### Point defects in crystals that contain selenium: density of states near the Fermi level and defect formation energy

This table summarizes calculated values of density of states near the Fermi level and defect formation energy for 8 point defects in crystals that contain selenium. Each value comes from PBE+D3(BJ), as implemented in GPAW 26.7.0.

```
crystal    crystal structure                                                                                         defect  DOS within 0.4 eV of the Fermi level (states/eV per atom)  defect formation energy (eV)
ScSbTeSe2                R3m                                             Se-on-Te antisite (next to 3 Sb), cell of 30 atoms                                                      0.179                        -0.263
Pt3Se5S                 P3m1                                                             Pt-on-S antisite, cell of 36 atoms                                                      0.236                         1.012
NbWTeSe3                P3m1                                                               O interstitial, cell of 25 atoms                                                      0.275                        -0.709
NbMoSe4                P-6m2                                                                   Nb vacancy, cell of 23 atoms                                                      0.291                         4.296
PtSe2              CdI2 type                      Pt interstitial, −2% biaxial strain in the (0001) plane, cell of 28 atoms                                                      0.361                         2.269
ZrTiSe4                 P2/m  Se vacancy (next to 2 Ti and 1 Zr), +2.4% biaxial strain in the (100) plane, cell of 23 atoms                                                      0.374                         2.128
Ta2Se3S                 P3m1                                               S-on-Se antisite (site 3 of 3), cell of 24 atoms                                                      0.483                        -0.564
NbSe2               P6_3/mmc                                                              Nb interstitial, cell of 37 atoms                                                      0.568                        -0.642
```

There is no evident connection here between the density of states near the Fermi level and the defect formation energy. In terms of defect formation energy, the table spans from the O interstitial in NbWTeSe3, at -0.709 eV, up to the Nb vacancy in NbMoSe4, at 4.296 eV.

All defects are taken to be neutral, with energies given for exchange of atoms with the pure elements.